PBE calculations with VASP were performed for 12 crystals that contain indium, and the resulting effective electron mass and band gap are given in the table. All calculations were carried out on structures previously relaxed with LDA.

| crystal | electron mass (mₑ) | band gap (eV) |
|---|---|---|
| ScInN2 (Pmmn) | 0.7 | 1.8 |
| Sc2AlInN4 (Pmm2) | 0.5 | 1.2 |
| Sc2AlInO6 (R3) | 0.5 | 3.8 |
| Al4InBN6 (P3m1) | 0.5 | 1.4 |
| Al4GaInN6 (P3m1) | 0.3 | 1.6 |
| Al2GaInO6 (R3) | 0.3 | 3.4 |
| YScInN3 (C2/m) | 0.3 | 1.0 |
| AlInO3 (R3c) | 0.3 | 2.7 |
| InAsO4 (Cmcm) | 0.3 | 1.9 |
| Ba2GaInO4F2 (I4/mmm) | 0.3 | 1.6 |
| YInN2 (R-3m) | 0.2 | 1.9 |
| ScGaInN3 (C2/m) | 0.2 | 1.5 |

For the crystals considered here, band gap and effective electron mass vary largely independently of each other. For the 5 crystals that contain oxygen, the band gap averages 2.7 eV, against 1.5 eV for all other entries.

Calculations of this kind do not indicate whether all of the listed crystals can be prepared, and some have been proposed only in theory.